**Crystals that contain potassium: formation energy, mean nearest-neighbour distance, band gap and effective electron mass**

We calculated the formation energy, mean nearest-neighbour distance, band gap and effective electron mass of 15 crystals that contain potassium with r2SCAN, using VASP 6.6.1. The results are collected in the table.

| crystal | structure | formation energy (eV/atom) | mean nearest-neighbour distance (Å) | band gap (eV) | electron mass (mₑ) |
|---|---|---|---|---|---|
| KLaTi2O6 | I-42m | -3.356 | 2.090 | 2.35 | 1.13 |
| KGaF4 | I-4m2 | -2.891 | 1.950 | 6.14 | 0.66 |
| Cs7KF8 | Fm-3m | -2.868 | 2.925 | 6.05 | 0.43 |
| K3ScCl4F2 | I4/mmm | -2.612 | 2.454 | 4.91 | 2.86 |
| KNaNiF6 | F-43m | -2.403 | 1.997 | 2.31 | 2.13 |
| KAgF2 | P-3m1 | -1.987 | 2.535 | 2.21 | 0.58 |
| KBe2BH2O3 | R32 | -1.900 | 1.552 | 5.26 | 0.73 |
| RbKLiInCl6 | F-43m | -1.895 | 2.729 | 3.62 | 0.55 |
| K2ScAuCl6 | Fm-3m | -1.841 | 2.736 | 2.25 | 0.51 |
| K3NaSe2O8 | P-3m1 | -1.565 | 1.919 | 4.58 | 0.57 |
| K2PtCl6 | Fm-3m | -1.443 | 2.581 | 2.02 | 0.66 |
| KAgCl2 | P-3m1 | -1.373 | 2.882 | 3.17 | 0.39 |
| K6ZnSe4 | P6_3mc | -1.281 | 2.942 | 2.11 | 0.32 |
| KS | P-62m | -1.121 | 2.655 | 1.82 | 0.51 |
| CsKPtC2 | P2/c | -0.210 | 2.146 | 1.22 | 0.35 |

K6ZnSe4 came out with the largest mean nearest-neighbour distance, 2.942 Å, while KBe2BH2O3 had the smallest mean nearest-neighbour distance, 1.552 Å. On the whole, the effective electron mass tended to be smaller where the mean nearest-neighbour distance was larger. K3ScCl4F2 and K3NaSe2O8 went against the tendency. The mean nearest-neighbour distance was larger for K3ScCl4F2 (2.454 Å) than for K3NaSe2O8 (1.919 Å), while the effective electron mass of K3ScCl4F2 (2.86 mₑ) was larger than that of K3NaSe2O8 (0.57 mₑ).

Calculations of this kind do not show whether all of these crystals can be made, and some of them exist only on paper.